The table below lists the maximum zone-centre phonon frequency without LO shift, density and mean nearest-neighbour distance of 13 crystals that contain palladium, calculated with r2SCAN in VASP.

| crystal | structure | max. phonon at Γ, no LO shift (cm⁻¹) | density (g/cm³) | mean nearest-neighbour distance (Å) |
|---|---|---|---|---|
| K2PdF6 | Fm-3m | 607.72 | 3.61 | 2.137 |
| CuPdO2 | R-3m | 598.35 | 7.56 | 1.960 |
| MgPdO2 | R-3m | 494.70 | 6.49 | 2.136 |
| NiPd3Si8 | Pm-3m | 375.34 | 5.46 | 2.396 |
| Fe3Pd | Cu3Au type | 278.89 | 8.75 | 2.639 |
| Mg2Pd | antifluorite | 261.18 | 4.19 | 2.712 |
| NiCuPdSn | Pmmm | 227.97 | 10.14 | 2.668 |
| TiPdSn | half-Heusler | 218.90 | 7.70 | 2.674 |
| FePd3 | Cu3Au type | 218.14 | 10.81 | 2.731 |
| Pd3Se2 | R32 | 212.27 | 8.37 | 2.544 |
| PdTe2 | CdI2 type | 178.80 | 7.98 | 2.719 |
| In7Au4Pd | P-43m | 157.43 | 10.25 | 2.813 |
| CuAgPdSb | F-43m | 138.26 | 9.87 | 2.795 |

Of all entries, K2PdF6 has the highest maximum zone-centre phonon frequency without LO shift, at 607.72 cm⁻¹, while CuAgPdSb has the lowest maximum zone-centre phonon frequency without LO shift, at 138.26 cm⁻¹. Where a crystal has a larger mean nearest-neighbour distance than another, its maximum zone-centre phonon frequency without LO shift is in most cases lower. A counterexample is given by Mg2Pd and Pd3Se2. Although Mg2Pd has the larger mean nearest-neighbour distance (2.712 Å against 2.544 Å), a higher maximum zone-centre phonon frequency without LO shift is obtained for it (261.18 cm⁻¹ against 212.27 cm⁻¹).